Table of films with (100) faces with their ionisation energy, electron affinity and band gap

The table lists the ionisation energy, electron affinity and band gap of 11 films with (100) faces, calculated with vdW-DF-cx in SIESTA. A relaxation with PBE precedes these calculations and supplies the structures.

| crystal | crystal structure | film | ionisation energy (eV) | electron affinity (eV) | band gap (eV) |
|---|---|---|---|---|---|
| KMgSb(100) | P4/nmm | 19.4 Å | 3.4 | 2.251 | 1.12 |
| In3SbAsP(100) | Imm2 | 8.9 Å | 4.6 | 3.996 | 0.63 |
| SiGe(100) | Pmma | 7.9 Å, H-capped | 4.7 | 3.277 | 1.37 |
| Pb5Te4Se(100) | C2/m | 19.8 Å | 4.8 | 3.973 | 0.78 |
| Mg4ZnS5(100) | C2/m | 10.6 Å | 4.8 | 3.534 | 1.28 |
| Al4InSb5(100) | Imm2 | 6.7 Å | 4.8 | 4.614 | 0.20 |
| HfO2(100) | P4_2/nmc | 14.4 Å | 5.8 | 1.984 | 3.86 |
| In4SeS5(100) | C2 | 14.6 Å | 5.9 | 5.412 | 0.50 |
| ZrTiO4(100) | P-42_1m | 9.5 Å | 7.3 | 4.389 | 2.87 |
| BaClF(100) | P4/nmm | 4.4 Å | 7.3 | 0.985 | 6.28 |
| GeSnO4(100) | Cmmm | 6.5 Å | 8.1 | 7.053 | 1.00 |

The electron affinity and the band gap tend to move in opposite directions: a larger electron affinity usually comes with a smaller band gap. ZrTiO4(100) runs against this tendency: its electron affinity is larger than that of KMgSb(100) (4.389 eV against 2.251 eV), yet its band gap is larger (2.87 eV against 1.12 eV).

If we average over the 3 crystals that contain indium, we obtain a band gap of 0.44 eV. The remaining crystals give 2.32 eV. The smallest band gap belongs to Al4InSb5(100) (0.20 eV), the largest band gap to BaClF(100) (6.28 eV).